**Crystals that contain copper: elastic constant C12, volume per atom and elastic constant C44**

We calculated the elastic constant C12, volume per atom and elastic constant C44 of 11 crystals that contain copper. The method was PET-OMat-S. The calculations ran in UPET.

```
crystal       structure  C12 (GPa)  volume per atom (Å³)  C44 (GPa)
NiCu2Ir            P3m1        159                 12.55       58.4
TbYZr2Cu4Ru4       P3m1        125                 16.75       23.6
GaCoCuRu           P4mm        159                 12.60      115.5
Cu2PI              R-3m         49                 18.30       14.2
RbScCuN2          P-4m2         73                 19.06        0.3
Al2CoCu         Heusler        127                 12.40      106.8
CuSn          NiAs type         56                 19.41       37.5
CuRu7            P4/mmm         91                 13.95      126.7
GaCu7             Fm-3m        118                 12.18       69.7
LiAlCuAu          F-43m         96                 14.14       65.4
Cu2AgSn           F-43m        101                 16.37       22.2
```

CuRu7 has the highest elastic constant C44, with 126.7 GPa. RbScCuN2 has the lowest, with 0.3 GPa. The elastic constant C44 and the volume per atom tend to move in opposite directions. There may be exceptions. Compare CuRu7 with GaCu7. CuRu7 has an elastic constant C44 of 126.7 GPa, GaCu7 one of 69.7 GPa. Still, CuRu7 has a larger volume per atom, with 13.95 Å³ against 12.18 Å³. 3 crystals in the table contain ruthenium. Their mean elastic constant C44 is 88.6 GPa. The mean for the others is 46.8 GPa.